## The volume per atom, density and transverse speed of sound of crystals that contain copper from calculation

We calculated the volume per atom, density and transverse speed of sound of 13 crystals that contain copper with PET-OMAD-S in UPET 0.3.1. The table collects the results.

| crystal | volume per atom (Å³) | density (g/cm³) | transverse speed of sound (km/s) |
|---|---|---|---|
| LiLuCu2 (Heusler) | 16.32 | 7.9 | 0.9 |
| CaCu2SiTe4 (I-42m) | 28.70 | 5.1 | 1.1 |
| ZrCu2Bi2 (P-3m1) | 22.61 | 9.3 | 1.4 |
| CuAuSnBi (P3m1) | 21.66 | 11.3 | 1.5 |
| CdCu2SnTe4 (Aem2) | 29.72 | 6.1 | 1.5 |
| CuAg2Sn (Pmm2) | 16.75 | 9.9 | 1.8 |
| HfAlCu2 (Heusler) | 14.45 | 9.6 | 2.1 |
| Ta2CuRu (P4mm) | 15.07 | 14.5 | 2.3 |
| TiInCu2 (Heusler) | 14.63 | 8.2 | 2.3 |
| Nb3Cu2TeS6 (Amm2) | 18.26 | 5.5 | 2.6 |
| Cu3AgRu4 (R-3m) | 13.17 | 11.1 | 2.6 |
| AlGa2Cu3O6 (C2/m) | 10.58 | 5.9 | 3.2 |
| Al2InCu3O6 (C2/m) | 11.06 | 5.7 | 3.3 |

Among these crystals, Al2InCu3O6 has the highest transverse speed of sound, at 3.3 km/s, and LiLuCu2 the lowest transverse speed of sound, at 0.9 km/s. As a tendency, a lower transverse speed of sound is found together with a larger volume per atom.

Compared with LiLuCu2, CdCu2SnTe4 has the larger volume per atom (29.72 Å³ against 16.32 Å³), yet its transverse speed of sound is higher, at 1.5 km/s against 0.9 km/s. The mean transverse speed of sound is 2.9 km/s for the 3 crystals that contain aluminium and 1.8 km/s for the others.